Below are formation energy and shear modulus of 10 crystals of space group C222 that contain silicon, calculated with SevenNet-l3i5 using SevenNet.

| crystal | formation energy (eV/atom) | shear modulus (GPa) |
|---|---|---|
| Ta3Si2Ge4 | -0.30 | 76.7 |
| W2MoSi6 | -0.36 | 76.3 |
| ZrV3Si8 | -0.46 | 68.3 |
| Ta2NbSi6 | -0.50 | 82.5 |
| Ti3Si4Ge2 | -0.53 | 62.1 |
| Ti2TaVSi8 | -0.53 | 68.2 |
| ZrHf2TaSi8 | -0.54 | 74.3 |
| ZrHf3Si8 | -0.54 | 64.7 |
| Hf2CoNi3Si4 | -0.77 | 54.0 |
| Zr2CoNi3Si4 | -0.83 | 57.4 |

As a rule, the entries with a higher formation energy are also those with a higher shear modulus. Compare W2MoSi6 with Ta2NbSi6. W2MoSi6 has the higher formation energy, -0.36 eV/atom against -0.50 eV/atom, and still its shear modulus of 76.3 GPa is lower than the 82.5 GPa of Ta2NbSi6. Formation energy ranges from -0.83 eV/atom for Zr2CoNi3Si4 up to -0.30 eV/atom for Ta3Si2Ge4.